## Crystals of four elements: effective electron mass and formation energy

Listed below are 8 crystals of four elements with their effective electron mass and formation energy, each worked out in VASP with PBEsol.

```
crystal              electron mass (mₑ)  formation energy (eV/atom)
ZnH4SeN2 (P2_1)                   0.467                     -0.3426
KYMgN2 (P-4m2)                    0.320                     -0.7384
CsRbSCl6 (P4_2/mmc)               0.585                     -1.1132
Ca4SbBr2N (I-4m2)                 0.411                     -1.3495
Mg3GaInO6 (R3m)                   0.288                     -2.3333
Sr2ZnMoO6 (I4/m)                  1.688                     -2.4667
Al4Ga3InO12 (R3)                  0.321                     -2.4874
SrZnSi2O6 (C2/c)                  0.390                     -2.7074
```

In this table, the formation energy and the effective electron mass show no clear relation to each other.